The longitudinal speed of sound and elastic constant C44 shown here were calculated for 19 crystals that contain silicon with the unnamed code at the r2SCAN level.

```
crystal          structure  longitudinal speed of sound (km/s)  C44 (GPa)
Ag2HgSiTe4           I-42m                               3.184       20.0
SiSn5                P-3m1                               4.026       24.2
Cu2HgSiTe4           I-42m                               3.653       33.0
BaAlSi               P-6m2                               5.250       37.6
Si3Sn                 P3m1                               6.383       40.9
TaSiC2                 R3m                               6.669       62.4
Si7Ge8Sn             F-43m                               6.125       70.7
Nb2V2Si4As3P          I4mm                               7.067       74.8
SiGe           zinc blende                               6.579       76.9
RuSi             CsCl type                               7.116       81.3
Ta2V2Si4As3P          I4mm                               6.364       81.4
TaNiSi        half-Heusler                               5.586       85.0
Mg4HfSiO8            F-43m                               7.348       86.7
Co4SiGe3                R3                               6.066       87.5
CoSi                 P2_13                               7.840      135.1
WSi2                P6_422                               6.783      155.8
Ti3SiC2           P6_3/mmc                               9.331      162.5
SiC            zinc blende                              12.437      261.1
SiC7                  P3m1                              15.515      306.7
```

SiC7 and Ag2HgSiTe4 mark the two ends of the range in elastic constant C44, with 306.7 GPa and 20.0 GPa. A higher longitudinal speed of sound tends to come with a higher elastic constant C44. Compare TaSiC2 and TaNiSi. With 6.669 km/s, the longitudinal speed of sound of TaSiC2 is higher than the 5.586 km/s of TaNiSi, yet its elastic constant C44, 62.4 GPa, is lower than 85.0 GPa.